**Crystals that contain gallium and their calculated band gaps**

For 8 crystals that contain gallium, the band gaps were computed at the PBEsol+D3(BJ) level with GPAW. The results are collected in the table. Structural relaxation was carried out in advance with LDA. No calculation is required for the mean atomic mass, which is determined by the formula.

```
crystal            band gap (eV)  mean atomic mass (u)
GaInAg2Te4 (Fmm2)          0.000                113.84
GaIn2Sb3 (P3m1)            0.000                110.77
Ga4Sb2AsP (I-4)            0.725                 78.54
Ga4Sb2PN (I-4)             0.411                 70.92
GaIn5P6 (Pm)               0.728                 69.14
Ga5As4P (I-4)              0.967                 67.93
GaIn2P3 (P3m1)             0.674                 65.38
GaInO3 (R-3)               1.912                 46.51
```

Where the band gap is larger, the mean atomic mass is, as a rule, lower. This tendency is not followed by GaIn5P6 and GaIn2P3. Although GaIn5P6 has the larger band gap (0.728 eV against 0.674 eV), its mean atomic mass is higher (69.14 u against 65.38 u).

With PBEsol+D3(BJ), band gaps are usually obtained smaller than those measured.